### Table of formation energy, band gap, volume per atom and density for crystals that contain germanium

Each row is one of 10 crystals that contain germanium. The columns give the formation energy, band gap, volume per atom and density. These are calculated values (r2SCAN, VASP).

```
crystal      structure  formation energy (eV/atom)  band gap (eV)  volume per atom (Å³)  density (g/cm³)
ZrGeO4          P4/nbm                      -2.805           4.10                10.357            6.089
TiGe2O6           C2/c                      -2.301           3.76                12.907            4.133
Ge3Sn3N8           P-6                       0.033           1.16                14.332            5.678
Zn2Ge2As3P          C2                      -0.244           0.89                21.841            5.053
Si2Ge3Sn          Imm2                       0.047           0.47                23.465            4.632
Ta3Si4Ge2C5         Cm                       0.146           0.00                13.658            7.473
CoGe              Pnma                      -0.084           0.00                12.815            8.524
TiWSi2Ge2         P4mm                      -0.176           0.00                14.554            8.236
CuGe             P2_13                       0.297           0.00                14.751            7.665
HfTa2Ge6          C222                      -0.286           0.00                16.439           10.956
```

Crystals with a larger band gap tend to have a lower density. The trend is not strict. For ZrGeO4 the band gap is 4.10 eV, for Si2Ge3Sn it is 0.47 eV. So ZrGeO4 has the larger band gap. But the density of ZrGeO4 (6.089 g/cm³) is higher than that of Si2Ge3Sn (4.632 g/cm³).

These calculations do not show whether all of these crystals can be made. Some exist only on paper.